# Table of formation energy and maximum atomic spin moment for crystals of two elements

Listed here are the formation energy and maximum atomic spin moment of 7 crystals of two elements. All values were obtained from PBE calculations run in GPAW.

| crystal | formation energy (eV/atom) | max. spin moment of an atom (μB) |
|---|---|---|
| Fe5Co3 (Im-3m) | -0.07 | 2.7 |
| FeNi (P4mm) | -0.04 | 2.7 |
| MnNi3 (Pmmm) | -0.03 | 3.2 |
| Fe4Ni3 (C2/m) | 0.02 | 2.6 |
| MnMo3 (R-3m) | 0.11 | 1.4 |
| CoSn3 (P4_2/mnm) | 0.15 | 0.7 |
| Mg2Co (CdI2 type) | 0.24 | 1.3 |

In terms of formation energy, Mg2Co comes out on top with 0.24 eV/atom, and Fe5Co3 at the bottom with -0.07 eV/atom. Maximum atomic spin moment and formation energy run roughly against each other: the crystals with a larger maximum atomic spin moment mostly have a lower formation energy.

An exception is found for MnNi3 and Fe5Co3: MnNi3 has the larger maximum atomic spin moment of the two (3.2 μB against 2.7 μB), yet its formation energy is higher (-0.03 eV/atom against -0.07 eV/atom). The mean formation energy is -0.03 eV/atom for the 3 crystals that contain iron and 0.12 eV/atom for all others in the table.